# Computed formation energy, elastic constant C13 and density for a set of crystals of space group I-4m2

For 14 crystals of space group I-4m2, the formation energy, elastic constant C13 and density were calculated with PET-OMat-S using UPET 0.3.1. The results are given in the table below.

| crystal | formation energy (eV/atom) | C13 (GPa) | density (g/cm³) |
|---|---|---|---|
| Zn2HgS3 | -0.5708 | 50.80 | 5.316 |
| NbSi2C3 | 0.0629 | 139.55 | 4.346 |
| NiPtSi | -0.6008 | 165.25 | 11.031 |
| MgZn2SeS2 | -0.9728 | 48.30 | 3.701 |
| TiAl2Ag | -0.1719 | 83.37 | 5.289 |
| Zn3SeS2 | -0.7759 | 50.69 | 4.408 |
| Zn5Se2S3 | -0.7688 | 50.41 | 4.483 |
| Si5Sn | 0.0952 | 51.72 | 3.170 |
| Al2InSb2N | -0.0499 | 61.56 | 5.145 |
| CrMoC | 0.0083 | 106.08 | 7.767 |
| In5As4N | -0.0757 | 43.62 | 5.594 |
| BaNiCuAs2 | -0.5552 | 47.96 | 6.558 |
| Cd2HgSe2S | -0.4792 | 39.78 | 5.892 |
| HfPtRuSi2 | -0.7835 | 123.17 | 11.262 |

The elastic constant C13 was highest for NiPtSi (165.25 GPa) and lowest for Cd2HgSe2S (39.78 GPa). Within this table, the elastic constant C13 could not be predicted from the formation energy. A similar formation energy did not imply a similar elastic constant C13: Zn3SeS2 (-0.7759 eV/atom) and HfPtRuSi2 (-0.7835 eV/atom) had values of elastic constant C13 of 50.69 GPa and 123.17 GPa, respectively. The mean elastic constant C13 was 119.92 GPa among the 4 crystals that contain silicon and 58.26 GPa among those that did not.